Table of density of states near the Fermi level, change in volume per atom and distance to the site's neighbours for point defects in crystals that contain aluminium

The table below lists the density of states near the Fermi level, change in volume per atom and distance to the site's neighbours of 10 point defects in crystals that contain aluminium, calculated with SCAN in VASP 6.6.1.

| crystal | crystal structure | defect | DOS within 0.4 eV of the Fermi level (states/eV per atom) | change in volume (%) | mean distance to neighbours (Å) |
|---|---|---|---|---|---|
| Ta2Al5Ag | P4/mmm | Hg-doped, cell of 32 atoms | 0.538 | 0.97 | 2.89 |
| AlNi | CsCl type | 12.5% Ga | 0.433 | 0.10 | 2.48 |
| Al2CuIr | P4/mmm | 25% Zn | 0.249 | -0.16 | 2.57 |
| LaYAl4 | F-43m | Zr-doped, cell of 24 atoms | 0.496 | -3.06 | 3.26 |
| YAl2Ge2 | P-3m1 | As-doped, cell of 30 atoms | 0.301 | 0.38 | 2.56 |
| Al4Ni3Pt | P4/mmm | 16.7% Ag | 0.348 | 4.27 | 2.57 |
| Al2Cu | antifluorite | 25% Co | 0.357 | -1.03 | 2.40 |
| ZnAlPt6 | P4/mmm | Ge-doped, cell of 32 atoms | 0.556 | 0.44 | 2.74 |
| AlWMo2 | Heusler | 25% Hg | 0.740 | 1.79 | 2.78 |
| Ti5Al2C3 | R-3m | 20% Nb | 0.342 | 2.09 | 2.25 |

No clear trend connects the density of states near the Fermi level with the change in volume per atom for these crystals. The change in volume per atom is largest for Al4Ni3Pt with 16.7% Ag and smallest for Zr-doped LaYAl4, at 4.27 % and -3.06 % respectively.